VASP 6.6.1 calculations at the PBEsol level supplied the density and volume per atom of the 7 crystals of space group Pmma that contain zinc collected here. The mean atomic mass column is read off the formula, not computed in the runs.

| crystal | density (g/cm³) | mean atomic mass (u) | volume per atom (Å³) |
|---|---|---|---|
| ZnCdSnO4 | 6.636 | 51 | 12.886 |
| MgZnCd2O4 | 6.774 | 47 | 11.598 |
| ZnAl | 4.953 | 46 | 15.482 |
| ZnCdGeO4 | 6.347 | 45 | 11.752 |
| MgZn | 4.341 | 45 | 17.152 |
| ZnCuO2 | 5.247 | 40 | 12.732 |
| LiZn | 4.178 | 36 | 14.373 |

No other crystal in the table reaches the volume per atom of MgZn, 17.152 Å³, and none falls below that of MgZnCd2O4, 11.598 Å³. Crystals with a larger volume per atom tend to have a lower density. One pair that goes against it is ZnCdSnO4 and ZnCdGeO4. Although ZnCdSnO4 has the larger volume per atom, 12.886 Å³ compared with 11.752 Å³, its density of 6.636 g/cm³ is higher than the 6.347 g/cm³ of ZnCdGeO4. Although ZnCdSnO4 has the larger volume per atom, it is denser than ZnCdGeO4. Its mean atomic mass of 51 u, against 45 u for ZnCdGeO4, accounts for this fully, since density is mean atomic mass over volume per atom. Compare ZnCdSnO4 and ZnCuO2: nearly equal in volume per atom (12.886 Å³ and 12.732 Å³), they differ clearly in density (6.636 g/cm³ and 5.247 g/cm³).